Young's modulus and elastic constant C11 of selected crystals of space group P3m1

For 15 crystals of space group P3m1 I calculated Young's modulus and elastic constant C11 with MACE-MPA-0+D3(BJ). The runs were done in MACE 0.3.16, and the results are in the table. Mean atomic mass comes from the formula alone, not from the calculations.

<table>
<tr><th>crystal</th><th>Young's modulus (GPa)</th><th>C11 (GPa)</th><th>mean atomic mass (u)</th></tr>
<tr><td>Si5SnC6</td><td>331.11</td><td>402.5</td><td>27.6</td></tr>
<tr><td>Al5GaN6</td><td>271.56</td><td>362.1</td><td>24.1</td></tr>
<tr><td>ScGaO3</td><td>131.60</td><td>283.8</td><td>32.5</td></tr>
<tr><td>WMo3TeS7</td><td>95.20</td><td>253.3</td><td>68.6</td></tr>
<tr><td>Ga4SbAs2P</td><td>85.94</td><td>108.2</td><td>72.7</td></tr>
<tr><td>Zr5SeS9</td><td>59.98</td><td>149.3</td><td>54.9</td></tr>
<tr><td>MgZn2Se3</td><td>55.47</td><td>89.2</td><td>65.3</td></tr>
<tr><td>Sn4TeS7</td><td>55.38</td><td>118.2</td><td>68.9</td></tr>
<tr><td>Ga2SeS</td><td>54.52</td><td>103.7</td><td>62.6</td></tr>
<tr><td>Zr2SeS3</td><td>51.38</td><td>133.3</td><td>59.6</td></tr>
<tr><td>MgZnCdS3</td><td>51.23</td><td>94.4</td><td>49.7</td></tr>
<tr><td>GeSeS</td><td>49.36</td><td>127.4</td><td>61.2</td></tr>
<tr><td>Ga8Te3Se3S2</td><td>47.64</td><td>72.4</td><td>77.6</td></tr>
<tr><td>ScGaIn2As4</td><td>41.40</td><td>79.4</td><td>80.5</td></tr>
<tr><td>In8Se7S</td><td>38.41</td><td>67.8</td><td>94.0</td></tr>
</table>

Elastic constant C11 tends to follow Young's modulus: the entries with a higher Young's modulus mostly show a higher elastic constant C11. MgZn2Se3 goes against this: its Young's modulus is higher than that of GeSeS (55.47 GPa against 49.36 GPa), yet its elastic constant C11 is lower (89.2 GPa against 127.4 GPa). Another case of this kind concerns Ga4SbAs2P and Zr2SeS3. Of the two, Ga4SbAs2P has the higher Young's modulus, 85.94 GPa as opposed to 51.38 GPa, whereas its elastic constant C11 is lower: 108.2 GPa against 133.3 GPa for Zr2SeS3. For the 9 entries that contain sulfur, the average Young's modulus comes to 55.90 GPa, and for the remainder to 152.85 GPa. Young's modulus ranges from 38.41 GPa for In8Se7S to 331.11 GPa for Si5SnC6.